The table lists density, Fermi velocity, volume per atom and density of states near the Fermi level for 15 crystals that contain copper. All values were calculated with WC in GPAW.

```
crystal      structure  density (g/cm³)  mean Fermi velocity (×10⁵ m/s)  volume per atom (Å³)  DOS within 0.2 eV of the Fermi level (states/eV per atom)
HfCu         CsCl type           12.222                            2.63                 16.44                                                      1.455
AlCuAgPt          Pmmm           11.412                            6.87                 14.31                                                      0.381
ZrCu2Hg        Heusler           11.016                            5.64                 15.79                                                      0.332
Cu3Ru             Pmmm            9.976                            4.15                 12.14                                                      0.688
CoCu2        CdI2 type            9.268                            3.90                 11.11                                                      0.766
MnCu3       Cu3Au type            8.394                            3.21                 12.15                                                      0.726
TaAl2Cu         I4/mmm            8.130                            2.67                 15.24                                                      1.105
InCuSn    half-Heusler            7.810                           11.59                 21.06                                                      0.368
Li2CuBi        Heusler            7.100                            7.29                 16.75                                                      0.342
ZrAlCu2        Heusler            6.901                            7.09                 14.76                                                      0.317
YCu          CsCl type            6.293                            5.84                 20.12                                                      0.583
AlCu              R-3m            5.597                            9.69                 13.43                                                      0.327
CaCuO2          P4/mmm            4.857                            6.66                 11.59                                                      0.177
Al2Cu           P4/mmm            4.074                           10.20                 15.97                                                      0.296
LiAl2Cu        Heusler            3.805                            8.89                 13.58                                                      0.224
```

The density of states near the Fermi level and the Fermi velocity tend to move in opposite directions in this table. The tendency fails for InCuSn and CaCuO2. The density of states near the Fermi level is 0.368 states/eV per atom for InCuSn and 0.177 states/eV per atom for CaCuO2. The Fermi velocity is 11.59 ×10⁵ m/s for InCuSn and 6.66 ×10⁵ m/s for CaCuO2, so that of InCuSn is higher.